Table: Young's modulus, bulk modulus and mean nearest-neighbour distance of crystals of space group Pmc2_1

This entry records the Young's modulus, bulk modulus and mean nearest-neighbour distance of 10 crystals of space group Pmc2_1. The values came from SevenNet-l3i5 calculations run in SevenNet.

```
crystal	Young's modulus (GPa)	bulk modulus (GPa)	mean nearest-neighbour distance (Å)
TaIr2MoSi2	161	229.0	2.468
Ni2SiGe	135	163.7	2.321
BaSrHf2O6	232	150.4	2.215
Ti2GaSi	173	132.6	2.548
ZnCdO2	74	112.4	2.059
GaNi2Bi	64	86.7	2.503
ZnCuSe2	38	64.2	2.411
La4Se3SO2	49	55.1	2.615
Na2SrCdSb2	24	26.5	3.103
BaNa2CdSb2	20	23.2	3.154
```

A larger mean nearest-neighbour distance tended to go with a lower bulk modulus in this table. Against this tendency, the bulk modulus of TaIr2MoSi2 (229.0 GPa) was higher than that of ZnCdO2 (112.4 GPa), even though TaIr2MoSi2 had the larger mean nearest-neighbour distance (2.468 Å against 2.059 Å). Similar mean nearest-neighbour distance did not mean similar bulk modulus here. For TaIr2MoSi2 and GaNi2Bi the mean nearest-neighbour distance was 2.468 Å and 2.503 Å, while the bulk modulus was 229.0 GPa and 86.7 GPa. The mean nearest-neighbour distance ranged from 2.059 Å for ZnCdO2 up to 3.154 Å for BaNa2CdSb2.